The table below lists the bulk modulus, formation energy and Debye temperature of 11 crystals that contain sulfur, all calculated with MACE-MPA-0 in MACE 0.3.16.

| crystal | structure | bulk modulus (GPa) | formation energy (eV/atom) | elastic Debye temperature (K) |
|---|---|---|---|---|
| Ga2CS | R3m | 74.72 | -0.0095 | 387 |
| Ge2SeS3 | Imm2 | 57.37 | -0.1688 | 312 |
| BiSbTe2S | Cm | 9.20 | -0.2342 | 110 |
| Fe2SbAsS2 | P-1 | 126.32 | -0.3833 | 482 |
| SiSnS4 | P2 | 21.68 | -0.4141 | 169 |
| Al2Ag2Se3S | C2 | 51.79 | -0.6595 | 219 |
| MgZn2HgS4 | P3m1 | 58.32 | -0.7706 | 259 |
| YPbPS | P4/mmm | 67.89 | -1.0143 | 272 |
| Cd2SeSO8 | Amm2 | 51.01 | -1.2854 | 308 |
| LiY3Se2S3 | P-62m | 38.46 | -1.5042 | 139 |
| LiYSO | P3m1 | 77.33 | -2.3418 | 359 |

Sorting by Debye temperature does not bring the formation energy into any recognisable order here. Of the crystals listed, Ga2CS has the highest formation energy, at -0.0095 eV/atom, whilst LiYSO has the lowest, at -2.3418 eV/atom. The 3 crystals that contain yttrium have a mean formation energy of -1.6201 eV/atom, against -0.4907 eV/atom for the others.